We tabulate the Poisson's ratio, band gap, bulk modulus and longitudinal speed of sound for 8 crystals that contain gallium. Every entry was calculated. The method is PBEsol, and the program is VASP 6.6.1.

| crystal | structure | Poisson's ratio | band gap (eV) | bulk modulus (GPa) | longitudinal speed of sound (km/s) |
|---|---|---|---|---|---|
| Sc2AlGa3N6 | P2/m | 0.25 | 0.6 | 222.6 | 8.359 |
| NbGaO4 | P2/c | 0.33 | 3.1 | 204.2 | 7.230 |
| AlGaCu2O4 | R-3m | 0.32 | 1.3 | 174.2 | 6.849 |
| Ga2CuPS2 | I-4m2 | 0.29 | 0.4 | 86.1 | 5.687 |
| Sc6GaTe2 | P-62m | 0.25 | 0.0 | 76.9 | 5.240 |
| MgZrGaRu | F-43m | 0.36 | 0.0 | 131.6 | 5.106 |
| Ga3Sb2As | Imm2 | 0.25 | 0.0 | 55.9 | 4.276 |
| GaInSb2 | P-4m2 | 0.28 | 0.0 | 46.6 | 3.750 |

Crystals with a higher longitudinal speed of sound mostly have a larger band gap as well. This is a tendency, not a strict rule. Sc2AlGa3N6 and NbGaO4 go against this tendency. Sc2AlGa3N6 has the higher longitudinal speed of sound, 8.359 km/s against 7.230 km/s. Yet its band gap is smaller, 0.6 eV against 3.1 eV.